UPET 0.3.1 calculations at the PET-OMAD-S level gave the mean nearest-neighbour distance and density of the 14 crystals of four elements listed here. Mean atomic mass comes from the formula, not from the calculations.

| crystal | structure | mean nearest-neighbour distance (Å) | density (g/cm³) | mean atomic mass (u) |
|---|---|---|---|---|
| K4CdAsP | R3m | 2.928 | 2.455 | 53.53 |
| CaMgW2S8 | I-4 | 2.298 | 4.319 | 57.38 |
| Mg2CdWSe6 | Imm2 | 2.477 | 4.620 | 81.87 |
| SrLi2Ta2S7 | I4/mmm | 2.469 | 4.824 | 57.32 |
| Al2Ga3Sb3As2 | R3m | 2.540 | 4.939 | 77.83 |
| Y3Mg3CuAg2 | Amm2 | 2.828 | 5.204 | 68.77 |
| AlGaIn2N4 | I-4 | 1.972 | 6.101 | 47.80 |
| SiGeSn2N4 | Pmc2_1 | 1.903 | 6.195 | 49.27 |
| LaCuSO | P4/nmm | 2.366 | 6.371 | 62.63 |
| Li2PbBiSb | P4mm | 2.908 | 6.639 | 110.36 |
| ZrNbSiGe | Pmmm | 2.640 | 6.947 | 71.21 |
| Cd2Hg6SeS7 | Cm | 2.542 | 7.025 | 108.23 |
| Sn2Pb6SeS7 | Imm2 | 2.896 | 7.245 | 111.50 |
| HgPb2TeSe2 | Immm | 2.976 | 8.934 | 150.09 |

As a rule, a higher mean atomic mass goes with a larger mean nearest-neighbour distance in this table. Mg2CdWSe6 runs against this: its mean atomic mass is higher than that of K4CdAsP (81.87 u against 53.53 u), but its mean nearest-neighbour distance is smaller (2.477 Å against 2.928 Å). The mean nearest-neighbour distance is largest for HgPb2TeSe2 (2.976 Å) and smallest for SiGeSn2N4 (1.903 Å).